### Elastic constant C44 and lattice parameter a computed for crystals of the CsCl type

The table below lists the elastic constant C44 and lattice parameter a of 13 crystals of the CsCl type, calculated with r2SCAN in VASP.

```
crystal  C44 (GPa)   a (Å)
YCu             37  3.4685
CsCl            10  4.1425
ScAl            98  3.3722
YAg             34  3.6249
CsBr             8  4.3253
LuAg            42  3.5289
CaIn            40  3.8440
GaIr            66  3.0291
ThP             28  3.5573
CsI              7  4.6137
GaRu           123  3.0015
BaHg            16  4.1564
TaCo           107  3.0722
```

The highest elastic constant C44 in the table belongs to GaRu, with 123 GPa. The lowest belongs to CsI, with 7 GPa. As a rule, though not without exception, a crystal with a larger lattice parameter a has a lower elastic constant C44. An exception: CaIn has a larger lattice parameter a than ThP (3.8440 Å and 3.5573 Å), but the elastic constant C44 of CaIn, 40 GPa, is higher than that of ThP, 28 GPa. Although the lattice parameter a of GaIr (3.0291 Å) nearly equals that of GaRu (3.0015 Å), the elastic constant C44 differs clearly, 66 GPa for GaIr and 123 GPa for GaRu.